Table of band gaps for crystals of space group C222 that contain oxygen

For 17 crystals of space group C222 that contain oxygen we calculated the band gaps with GLLB-SC in GPAW 26.7.0, and the results are gathered in the table below. Structure relaxation was done separately with PBEsol before the calculations shown here. The mean atomic mass in the table was not calculated but simply worked out from each formula.

| crystal | mean atomic mass (u) | band gap (eV) |
|---|---|---|
| TiSi3O8 | 21.7 | 5.3 |
| TiSi2O6 | 22.2 | 6.8 |
| SnC2O6 | 26.5 | 4.8 |
| ZrSi2O6 | 27.0 | 9.0 |
| Ti3GeO8 | 28.7 | 4.6 |
| Ti2GeO6 | 29.4 | 6.3 |
| Si2SnO6 | 30.1 | 6.4 |
| ZrTi3O8 | 30.2 | 4.5 |
| TiGe2O6 | 32.1 | 6.8 |
| Ti2SnO6 | 34.5 | 6.4 |
| ZrGe3O8 | 36.4 | 4.7 |
| HfSi2O6 | 36.7 | 9.2 |
| Zr3TiO8 | 37.5 | 5.5 |
| Ge2SnO6 | 40.0 | 5.3 |
| ZrHfTi2O8 | 41.1 | 4.4 |
| Hf2GeO6 | 58.4 | 8.4 |
| Hf3TiO8 | 59.3 | 5.5 |

In this table the band gap and the mean atomic mass show no clear relation to each other. Taken as a group, the 5 crystals that contain silicon have a mean band gap of 7.3 eV, the others one of 5.6 eV.